The change in volume per atom and distance to the site's neighbours of 8 point defects in crystals that contain arsenic were determined by PET-MAD-S 1.6 calculations in UPET 0.3.1 and are presented below.

| crystal | crystal structure | defect | change in volume (%) | mean distance to neighbours (Å) |
|---|---|---|---|---|
| Ga2SbAs | R3m | P-doped, cell of 32 atoms | -2.3 | 2.41 |
| NbAs | I4_1md | 5.56% Mo | -0.5 | 2.59 |
| B4SbAs3 | Cm | 16.7% Si | -0.5 | 2.05 |
| Ga2AsP | R3m | S-doped, cell of 32 atoms | -0.2 | 2.49 |
| Ga4In2Sb5As | Pm | 10% Sn | -0.1 | 2.70 |
| InAs | Cmc2_1 | 6.25% Te, +1.2% biaxial strain in the (11-20) plane | 1.1 | 2.89 |
| GaIn2Sb2As | Pmn2_1 | Se-doped, cell of 24 atoms | 1.1 | 2.75 |
| Al5GaAs2P4 | Cm | Te-doped, cell of 36 atoms | 2.3 | 2.82 |

The distance to the site's neighbours generally follows the change in volume per atom, being larger in crystals whose change in volume per atom is larger. One departure from the trend concerns B4SbAs3 with 16.7% Si and P-doped Ga2SbAs: the change in volume per atom of B4SbAs3 with 16.7% Si is larger (-0.5 % versus -2.3 %), yet its distance to the site's neighbours (2.05 Å) is smaller than that of P-doped Ga2SbAs (2.41 Å).